The following table gathers 12 crystals of space group I-4 that contain nitrogen. For each of them, the elastic constant C33 and longitudinal speed of sound were obtained by calculation with PET-OMat-S in UPET 0.3.1.

```json
[
  {"crystal": "HfSn5N8", "C33 (GPa)": 131.20, "longitudinal speed of sound (km/s)": 4.754},
  {"crystal": "Sc2AlGaN4", "C33 (GPa)": 193.40, "longitudinal speed of sound (km/s)": 7.777},
  {"crystal": "Ge5SnN8", "C33 (GPa)": 223.62, "longitudinal speed of sound (km/s)": 6.887},
  {"crystal": "ScAl2GaN4", "C33 (GPa)": 223.72, "longitudinal speed of sound (km/s)": 8.325},
  {"crystal": "ZrSi4GeN8", "C33 (GPa)": 233.96, "longitudinal speed of sound (km/s)": 8.603},
  {"crystal": "ZrSi5N8", "C33 (GPa)": 270.50, "longitudinal speed of sound (km/s)": 9.218},
  {"crystal": "ZnBeGe2N4", "C33 (GPa)": 276.47, "longitudinal speed of sound (km/s)": 7.736},
  {"crystal": "SiGe5N8", "C33 (GPa)": 280.59, "longitudinal speed of sound (km/s)": 7.987},
  {"crystal": "Si4GePbN8", "C33 (GPa)": 284.71, "longitudinal speed of sound (km/s)": 8.105},
  {"crystal": "TiSi4GeN8", "C33 (GPa)": 294.54, "longitudinal speed of sound (km/s)": 9.781},
  {"crystal": "Si5PbN8", "C33 (GPa)": 306.78, "longitudinal speed of sound (km/s)": 8.518},
  {"crystal": "Al2GaBN4", "C33 (GPa)": 331.99, "longitudinal speed of sound (km/s)": 9.967}
]
```

As a broad tendency, the crystals with the higher elastic constant C33 are also those with the higher longitudinal speed of sound, but the tendency admits exceptions. One departure from the rule is found in ZnBeGe2N4, whose elastic constant C33 of 276.47 GPa is higher than the 223.72 GPa of ScAl2GaN4, while its longitudinal speed of sound of 7.736 km/s is lower than the 8.325 km/s of ScAl2GaN4. Another departure concerns SiGe5N8 and ZrSi4GeN8. Although SiGe5N8 has the higher elastic constant C33 of the two, 280.59 GPa as opposed to 233.96 GPa, it shows the lower longitudinal speed of sound: 7.987 km/s against 8.603 km/s for ZrSi4GeN8. The elastic constant C33 spans a range from 131.20 GPa for HfSn5N8 up to 331.99 GPa for Al2GaBN4. Taking the 6 crystals that contain silicon on their own, we find a mean elastic constant C33 of 278.51 GPa. For the remaining crystals the mean is 230.07 GPa.